11 crystals that contain cobalt with their net spin moment per atom, degree of spin polarisation near the Fermi level and density of states near the Fermi level, calculated with r2SCAN in VASP.

```
crystal,structure,net moment per atom (μB),degree of spin polarisation (%),DOS within 0.2 eV of the Fermi level (states/eV per atom)
AlCo3,Cu3Au type,1.13,36.86,0.6
LaFeCo,Imma,1.01,47.69,0.8
CoNiSi,half-Heusler,0.62,63.48,1.2
MnFeCo2Ni4,Pmm2,1.58,55.15,0.6
CoF3,ReO3 type,1.00,96.24,0.7
Mg2Co3Pt3C2,P-4m2,0.50,27.31,0.3
Co3Au3Sn2,R-3m,0.59,48.38,0.5
TaAlCo6,P-6m2,0.81,69.75,1.0
Mn2CoPd,P4/mmm,2.32,26.33,0.3
Co2Ni,CdI2 type,1.42,70.02,0.9
CoNi3Ag4,R3m,0.46,55.64,0.7
```

Mean density of states near the Fermi level: 0.8 states/eV per atom for the 4 crystals that contain nickel, 0.6 states/eV per atom for the rest. Crystals with a higher density of states near the Fermi level mostly have a higher degree of spin polarisation near the Fermi level. An exception is CoNiSi: its density of states near the Fermi level is higher than that of CoF3 (1.2 states/eV per atom against 0.7 states/eV per atom), yet its degree of spin polarisation near the Fermi level is lower (63.48 % against 96.24 %).